### Table of density, maximum zone-centre phonon frequency without LO shift and mean nearest-neighbour distance for crystals that contain copper

The values in the following table are the density, maximum zone-centre phonon frequency without LO shift and mean nearest-neighbour distance of 13 crystals that contain copper. I obtained them from PET-OMat-S calculations carried out in UPET. The column of mean atomic mass needs no calculation, since the formula fixes it.

```
crystal                density (g/cm³)  max. phonon at Γ, no LO shift (cm⁻¹)  mean nearest-neighbour distance (Å)  mean atomic mass (u)
LiCuCl2 (P4/mmm)                   3.5                                   232                                2.797                    35
Al3CuAg (P2/m)                     5.1                                   323                                2.548                    50
ZnCu2GeTe4 (I-42m)                 5.7                                   213                                2.604                    97
Al4CuAu (I422)                     6.2                                   277                                2.638                    61
TiCu (CsCl type)                   6.4                                   205                                2.664                    56
CoCuSiGe (Pmc2_1)                  6.9                                   375                                2.330                    56
AlNiCu2 (P4/mmm)                   7.4                                   307                                2.522                    53
GdCu (CsCl type)                   8.5                                   119                                3.036                   110
CeCuBi (half-Heusler)              8.8                                   144                                2.934                   138
NiCu2Sn (Amm2)                     9.1                                   230                                2.596                    76
Ti2Cu5AgW2 (P4mm)                 10.2                                   275                                2.609                    89
Co3NiCu3Hg (P-6m2)                10.4                                   255                                2.514                    78
Ga2CuPt (P4/mmm)                  11.2                                   222                                2.682                   100
```

No crystal here exceeds the maximum zone-centre phonon frequency without LO shift of CoCuSiGe, which is 375 cm⁻¹, and none falls below that of GdCu, which is 119 cm⁻¹. A higher maximum zone-centre phonon frequency without LO shift mostly goes with a smaller mean nearest-neighbour distance in this table. Compare LiCuCl2 and ZnCu2GeTe4. Although the maximum zone-centre phonon frequency without LO shift of LiCuCl2 (232 cm⁻¹) is higher than that of ZnCu2GeTe4 (213 cm⁻¹), the mean nearest-neighbour distance of LiCuCl2 (2.797 Å) is larger than that of ZnCu2GeTe4 (2.604 Å). Averaged over the 3 crystals that contain aluminium, the maximum zone-centre phonon frequency without LO shift comes to 302 cm⁻¹, against 227 cm⁻¹ for the rest.